Density of states near the Fermi level and density of crystals that contain copper

The density of states near the Fermi level and density below are computed values. We got them with HSE06 in the unnamed code, for 18 crystals that contain copper.

```
crystal            DOS within 0.2 eV of the Fermi level (states/eV per atom)  density (g/cm³)
Cu3Au (I4/mmm)                                                           0.2            11.96
CuPd (CsCl type)                                                         0.2            10.43
NiCuAu2Sn4 (C2/m)                                                        0.3            10.24
Cu2Ru (CdI2 type)                                                        0.5            10.07
Cu3Pd (I4/mmm)                                                           0.2             9.63
Cu2Mo (P6/mmm)                                                           0.7             9.56
CuAg2 (I4/mcm)                                                           0.3             9.48
Cu7Pd (Fm-3m)                                                            0.2             9.21
La2CuAu (P4/mmm)                                                         0.6             8.56
VCu3 (Pmmn)                                                              0.3             8.30
In2Cu (P4/mmm)                                                           0.3             7.47
NbAlCu2 (P4/mmm)                                                         0.4             7.33
Ti2CuMo (P4/mmm)                                                         0.7             6.98
SrCuPdGe2 (I-4m2)                                                        0.4             6.91
Ti5Cu3 (P4/mmm)                                                          0.5             5.92
CuGeAsSe (R3m)                                                           0.0             5.49
Al2Cu (P2_1/m)                                                           0.2             4.45
Al5Cu (C2/m)                                                             0.4             3.54
```

- Which crystal has the highest density? That's Cu3Au, at 11.96 g/cm³. The lowest belongs to Al5Cu, at 3.54 g/cm³.
- Sort by the density and look at the density of states near the Fermi level. It jumps around. No clear relation.
- Here's a pair worth a look. Density: 9.56 g/cm³ for Cu2Mo, 9.48 g/cm³ for CuAg2. Close. Density of states near the Fermi level: 0.7 states/eV per atom and 0.3 states/eV per atom. Not close.

One thing to keep in mind. These calculations do not tell us whether every one of these crystals can be made. Some exist only on paper.